## Density, maximum zone-centre phonon frequency without LO shift and mean nearest-neighbour distance of crystals of two elements

This table holds the density, maximum zone-centre phonon frequency without LO shift and mean nearest-neighbour distance of 14 crystals of two elements. The numbers come from AM05 calculations run in VASP 6.6.1.

| crystal | density (g/cm³) | max. phonon at Γ, no LO shift (cm⁻¹) | mean nearest-neighbour distance (Å) |
|---|---|---|---|
| Mg2C (antifluorite) | 2.518 | 405 | 2.350 |
| Si5Ge3 (Cmm2) | 3.519 | 481 | 2.380 |
| SiGe (Pmma) | 3.887 | 478 | 2.389 |
| TiSe2 (rutile) | 5.185 | 321 | 2.470 |
| GeN2 (Pa-3) | 6.423 | 1006 | 1.631 |
| CaF2 (fluorite) | 3.212 | 313 | 2.358 |
| PtRu (CsCl type) | 17.121 | 173 | 2.652 |
| TiGe (NiAs type) | 5.761 | 323 | 2.597 |
| Si5Ge3 (Pmm2) | 3.518 | 486 | 2.384 |
| Al2Ru (Fddd) | 6.274 | 475 | 2.566 |
| MgTe (zinc blende) | 3.730 | 234 | 2.800 |
| BN (zinc blende) | 3.517 | 1052 | 1.561 |
| SiGe (P-6m2) | 3.930 | 462 | 2.380 |
| Al3Ru2 (P-3m1) | 6.183 | 376 | 2.493 |

The maximum zone-centre phonon frequency without LO shift is highest for BN (1052 cm⁻¹) and lowest for PtRu (173 cm⁻¹). As a rule, a higher maximum zone-centre phonon frequency without LO shift comes with a smaller mean nearest-neighbour distance. There may be exceptions. Take Al2Ru and CaF2. The maximum zone-centre phonon frequency without LO shift of Al2Ru is higher (475 cm⁻¹ vs. 313 cm⁻¹), but its mean nearest-neighbour distance is larger (2.566 Å vs. 2.358 Å). This goes against the trend.